Calculations with HSE06+D3(BJ)-ATM in the unnamed code give the band gaps of 14 crystals of four elements, collected in the table below. Before these calculations, the crystal structures had been relaxed with PBE+D3(BJ). No calculation was needed for the mean atomic mass, which the formula determines.

```
crystal,structure,mean atomic mass (u),band gap (eV)
Pt2TeSe2S,P3m1,118.0,0.000
PtW3Se6S2,P3m1,107.0,0.000
BiSbSeS2,R3m,94.8,0.624
BiSbSe2S,R3m,104.1,0.687
Mo2TeSe2S,P3m1,84.9,0.856
Ga12Te9SeS2,P31m,88.7,0.900
Ga12Te9Se2S,P31m,90.6,0.922
Sc3BiTe5Se,Cm,106.1,1.076
WMoSe3S,P3m1,91.5,1.206
W3MoSe6S2,P3m1,98.8,1.251
GaIn3Se3S,Pm,85.4,1.255
GaIn3Se2S2,Pm,79.5,1.325
GaIn3SeS3,Pm,73.7,1.500
ZrHfSn2S8,Pm,63.6,1.648
```

As a rule, the band gap falls as the mean atomic mass rises in this table. Not every pair fits. With a mean atomic mass of 98.8 u, W3MoSe6S2 is ahead of Mo2TeSe2S at 84.9 u, but its band gap of 1.251 eV is larger than the 0.856 eV of Mo2TeSe2S. On average, the band gap comes to 1.360 eV for the 3 crystals that contain indium, and to 0.834 eV for the rest. Take PtW3Se6S2 and Sc3BiTe5Se. Their mean atomic masses almost coincide at 107.0 u and 106.1 u, but their band gaps, 0.000 eV and 1.076 eV, are clearly apart. Calculations of this kind cannot tell whether all of these crystals can actually be made, and some of them exist only on paper.